The following table reports calculated distance to the site's neighbours and change in volume per atom for 11 point defects in crystals that contain nitrogen, obtained with PBEsol in VASP.

```
crystal     crystal structure                      defect  mean distance to neighbours (Å)  change in volume (%)
Al2In3As4N                R3m  Pb-doped, cell of 30 atoms                            2.726                   2.6
Zr3Si3N8                   R3                     6.25% S                            2.462                   4.0
Zr8N5                   P-4m2                    12.5% Sn                            2.411                   2.0
Hf4N3                     R3m                     16.7% B                            2.297                   2.9
Sc3InN4                 Pm-3m                     3.12% C                            2.276                   0.3
Zr3HfN4                  Cmmm  Nb-doped, cell of 32 atoms                            2.264                  -0.5
InN                  wurtzite  Mg-doped, cell of 36 atoms                            2.102                  -0.9
V3Al3N8                   P-6                     12.5% C                            1.944                   1.5
GaInN2                   P3m1                      25% Si                            1.906                  -5.0
AlWN2                    P3m1                      25% Co                            1.847                  -0.9
B7P3N4                    R3m                       25% C                            1.674                   1.2
```

- Among the crystals considered, Zr3Si3N8 with 6.25% S has the largest change in volume per atom (4.0 %), whereas GaInN2 with 25% Si has the smallest change in volume per atom (-5.0 %).
- A larger change in volume per atom is, for most of the crystals, accompanied by a larger distance to the site's neighbours.
- For B7P3N4 with 25% C and Mg-doped InN the trend is reversed: B7P3N4 with 25% C has the larger change in volume per atom of the two (1.2 % against -0.9 %), while its distance to the site's neighbours is smaller (1.674 Å against 2.102 Å).
- The same kind of exception also holds for V3Al3N8 with 12.5% C and Sc3InN4 with 3.12% C, where the change in volume per atom of V3Al3N8 with 12.5% C (1.5 %) is larger than that of Sc3InN4 with 3.12% C (0.3 %), although the distance to the site's neighbours of V3Al3N8 with 12.5% C (1.944 Å) is smaller than the 2.276 Å of Sc3InN4 with 3.12% C.